Calculated Fermi velocity and density of states near the Fermi level of crystals that contain nitrogen

The following table gives Fermi velocity and density of states near the Fermi level for 8 crystals that contain nitrogen. The values were obtained from PBEsol calculations performed with Quantum ESPRESSO 7.5. Prior to these calculations, all structures were relaxed using LDA. The mean atomic mass is not a calculated result but follows directly from the chemical formula.

| crystal | mean atomic mass (u) | mean Fermi velocity (×10⁵ m/s) | DOS within 0.2 eV of the Fermi level (states/eV per atom) |
|---|---|---|---|
| VN (zinc blende) | 32.47 | 2.5 | 0.93 |
| TiCrCN (P4/mmm) | 31.47 | 3.4 | 0.63 |
| RuWN2 (Pmm2) | 78.23 | 3.1 | 0.53 |
| TiVCN (P4/mmm) | 31.21 | 5.1 | 0.51 |
| WMoN2 (Pmm2) | 76.95 | 5.7 | 0.50 |
| TiMoCN (P4/mmm) | 42.46 | 6.3 | 0.49 |
| ZrMoN2 (P-3m1) | 53.80 | 3.7 | 0.30 |
| HfN (rock salt) | 96.25 | 11.2 | 0.29 |

As a rule, though not without exception, the crystals with a higher Fermi velocity show a lower density of states near the Fermi level. The tendency does not hold for WMoN2 compared with ZrMoN2. Although the Fermi velocity of WMoN2 is higher, 5.7 ×10⁵ m/s as opposed to 3.7 ×10⁵ m/s, its density of states near the Fermi level of 0.50 states/eV per atom is higher than the 0.30 states/eV per atom of ZrMoN2. Among the crystals listed, VN has the highest density of states near the Fermi level (0.93 states/eV per atom) and HfN the lowest (0.29 states/eV per atom).

Whether all of these crystals can be made is not addressed by calculations of this type, and some of them are purely hypothetical.